For 9 crystals of space group P2_1 that contain bismuth, the lattice parameter b, lattice parameter a and density were computed with PET-OMat-S using UPET 0.3.1, and the results are collected in the following table.

| crystal | b (Å) | a (Å) | density (g/cm³) |
|---|---|---|---|
| GaRu2Bi | 5.19 | 5.14 | 11.69 |
| Ni2BiAsP2 | 5.90 | 5.80 | 7.71 |
| Pt2BiP3 | 6.04 | 6.03 | 10.44 |
| Pt2Bi3P | 6.55 | 6.57 | 12.19 |
| NaBiP2Se6 | 7.56 | 7.06 | 4.74 |
| RbBiP2Se6 | 7.67 | 7.12 | 4.49 |
| AgBiP2Se6 | 7.73 | 7.19 | 4.80 |
| CsBiP2Se6 | 7.75 | 7.23 | 4.53 |
| KBiP2Se6 | 7.75 | 7.13 | 4.45 |

In NaBiP2Se6 7.56 Å, KBiP2Se6 7.75 Å, RbBiP2Se6 7.67 Å, CsBiP2Se6 7.75 Å, where one element is exchanged for successive members of the same group, the lattice parameter b follows no consistent direction. When the crystals are compared in pairs, the one with the larger lattice parameter a usually also has the larger lattice parameter b. Compare AgBiP2Se6 and KBiP2Se6: the lattice parameter a is larger for AgBiP2Se6 (7.19 Å against 7.13 Å), whereas the lattice parameter b of AgBiP2Se6 is smaller (7.73 Å against 7.75 Å). This does not follow the tendency. Averaged over the 5 crystals that contain selenium, the lattice parameter b is 7.69 Å. For the remaining crystals the mean is 5.92 Å.